### Table of net spin moment per atom, volume per atom and density for crystals that contain oxygen

For 11 crystals that contain oxygen, we report the net spin moment per atom, volume per atom and density as obtained from calculations with r2SCAN, run in VASP 6.6.1. The mean atomic mass listed here follows from the formula and is therefore independent of the calculations.

```
crystal      structure  net moment per atom (μB)  volume per atom (Å³)  mean atomic mass (u)  density (g/cm³)
Ti2TaRuO8         Pmmm                       0.1                 10.91                    42             6.42
Hf2FeNiO6           R3                       0.6                 11.38                    57             8.28
LaCrTeO6          P312                       0.3                 13.38                    46             5.72
CrFe2O4           Imma                       0.4                 10.44                    33             5.17
Ca2RuO4           Cmce                       0.3                 12.50                    35             4.65
Zr2VWO8           Cmmm                       0.2                 12.09                    45             6.24
NbVO4             P2_1                       0.3                 11.08                    35             5.19
Sr2CoWO6         Fm-3m                       0.3                 12.36                    51             6.91
La2FeBiO6          R-3                       0.5                 14.49                    64             7.32
SrNiO2          P4/mmm                       0.3                 12.95                    45             5.72
Li7Mn4RhO12         C2                       0.6                  8.66                    23             4.50
```

Across the table, crystals with a higher mean atomic mass tend to have a larger volume per atom as well, although the trend is not strict. An example that runs the other way is Hf2FeNiO6, whose mean atomic mass of 57 u is higher than the 45 u of SrNiO2, while its volume per atom, 11.38 Å³, is smaller than the 12.95 Å³ found for SrNiO2. The volume per atom is largest for La2FeBiO6, with 14.49 Å³, and smallest for Li7Mn4RhO12, with 8.66 Å³.